The table lists the change in volume per atom, maximum gap near the Fermi level and distance to the site's neighbours of 11 point defects in crystals that contain aluminium, calculated with r2SCAN in VASP.

```
crystal      crystal structure                      defect  change in volume (%)  max. gap near the Fermi level (eV)  mean distance to neighbours (Å)
MnAl2O4                 spinel  Cu-doped, cell of 28 atoms                 −1.20                               3.078                            1.981
Al5Ga3N8                    Cm                     12.5% C                  2.10                               2.322                            1.986
ScAlO3                     R3c  Ge-doped, cell of 40 atoms                  2.73                               3.803                            2.054
Zn2Al3GaO8                R-3m  In-doped, cell of 28 atoms                  3.91                               3.400                            2.090
Al2CS                      R3m                      25% As                  2.40                               1.366                            2.379
Al4As3P                  P-43m  Zn-doped, cell of 32 atoms                 −0.13                               1.612                            2.433
AlGa2P3                   Imm2                     6.67% S                 −0.21                               1.899                            2.446
AlGa3Sb2As2               Pmm2                    12.5% Ge                  0.09                               0.428                            2.451
Al5Sb2As2P                  Cm  Ge-doped, cell of 30 atoms                 −1.61                               0.810                            2.464
AlIn3As4                 P-43m  Si-doped, cell of 32 atoms                 −0.08                               0.693                            2.535
Al2AsP                      Cm                    16.7% Cd                  3.25                               1.192                            2.597
```

Where the distance to the site's neighbours is larger, the maximum gap near the Fermi level is usually smaller, although the relation is not strict. Al2AsP with 16.7% Cd does not follow this pattern: its distance to the site's neighbours is larger than that of AlGa3Sb2As2 with 12.5% Ge (2.597 Å against 2.451 Å), yet its maximum gap near the Fermi level is larger (1.192 eV against 0.428 eV). Among the 3 crystals that contain oxygen, the maximum gap near the Fermi level averages 3.427 eV. Among the remaining crystals it averages 1.290 eV. With nearly identical distance to the site's neighbours (2.446 Å for AlGa2P3 with 6.67% S, 2.451 Å for AlGa3Sb2As2 with 12.5% Ge), the two crystals still show a clear difference in maximum gap near the Fermi level: 1.899 eV and 0.428 eV respectively. The maximum gap near the Fermi level is largest for Ge-doped ScAlO3, at 3.803 eV, and smallest for AlGa3Sb2As2 with 12.5% Ge, at 0.428 eV.